The table lists minimum optical phonon frequency and mean nearest-neighbour distance for 6 crystals of space group F-43m, calculated at the SevenNet-l3i5 level with SevenNet.

<table>
<tr><th>crystal</th><th>min. optical phonon at Γ (cm⁻¹)</th><th>mean nearest-neighbour distance (Å)</th></tr>
<tr><td>ZnAl4CdO8</td><td>151.4</td><td>1.96</td></tr>
<tr><td>ZnGa4CdO8</td><td>113.2</td><td>2.03</td></tr>
<tr><td>TiZnGaIr</td><td>105.5</td><td>2.66</td></tr>
<tr><td>BaTiGaIr</td><td>87.2</td><td>2.91</td></tr>
<tr><td>ZnIn4CdO8</td><td>76.8</td><td>2.16</td></tr>
<tr><td>Na2InPb</td><td>54.0</td><td>3.32</td></tr>
</table>

The minimum optical phonon frequencies span 54.0 cm⁻¹ (Na2InPb) to 151.4 cm⁻¹ (ZnAl4CdO8). Crystals with a larger mean nearest-neighbour distance mostly have a lower minimum optical phonon frequency, though not without exception. TiZnGaIr and ZnIn4CdO8 go against this tendency: TiZnGaIr has the larger mean nearest-neighbour distance (2.66 Å against 2.16 Å), yet its minimum optical phonon frequency is higher (105.5 cm⁻¹ against 76.8 cm⁻¹).